## Net spin moment per atom and volume per atom of crystals of three elements

Calculations with PBE in the unnamed plane-wave code give the net spin moment per atom and volume per atom of 13 crystals of three elements, collected in the table below. One known tendency of PBE is to give slightly larger volumes than measured, and hence slightly low densities.

| crystal | net moment per atom (μB) | volume per atom (Å³) |
|---|---|---|
| Li2VO3 (Cc) | 0.17 | 8.49 |
| Cr3InN4 (Pm-3m) | 1.10 | 10.26 |
| NaFeO2 (C2/m) | 0.00 | 10.86 |
| NbMo3O8 (P2/m) | 0.57 | 11.76 |
| TiVO4 (Cm) | 0.17 | 11.84 |
| Fe7Co5Pt2 (Cmmm) | 2.09 | 12.42 |
| MnCo2Pt (Pmm2) | 1.67 | 12.78 |
| KNiF3 (cubic perovskite) | 0.00 | 13.38 |
| Ag2Pt3Ru5 (Cmmm) | 0.12 | 15.05 |
| CeIrSi3 (I4mm) | 0.09 | 17.64 |
| TbIrSi2 (Immm) | 1.50 | 17.88 |
| NaCr2S4 (P2/m) | 0.71 | 20.10 |
| MnZnS2 (Cm) | 0.00 | 20.58 |

MnZnS2 tops the list for volume per atom with 20.58 Å³, while Li2VO3 comes last with 8.49 Å³. As for net spin moment per atom and volume per atom, the table gives no sign that one tracks the other. Split the table in two. The 4 crystals that contain oxygen average 10.74 Å³ in volume per atom, the remainder 15.57 Å³.